This table holds calculated density and mean nearest-neighbour distance for 10 elemental crystals. I ran the calculations in VASP 6.6.1 at the optB88-vdW level.

| crystal | structure | density (g/cm³) | mean nearest-neighbour distance (Å) |
|---|---|---|---|
| Mo | fcc | 9.935 | 2.83 |
| Th | fcc | 11.980 | 3.57 |
| Ge | P6_3/mmc | 4.953 | 2.51 |
| Ni | I4/mmm | 8.925 | 2.43 |
| Sn | Fmmm | 6.992 | 3.31 |
| Nb | bcc | 8.442 | 2.87 |
| W | bcc | 18.891 | 2.76 |
| Ti | bcc | 4.710 | 2.80 |
| Sn | Pm-3m | 6.695 | 3.08 |
| Y | fcc | 4.702 | 3.54 |

Of the crystals listed, W has the highest density (18.891 g/cm³) and Y the lowest density (4.702 g/cm³). In these data the mean nearest-neighbour distance shows no clear dependence on the density. With a density of 4.710 g/cm³ for Ti and 4.702 g/cm³ for Y, the two are close in density. Their mean nearest-neighbour distance, however, is 2.80 Å and 3.54 Å.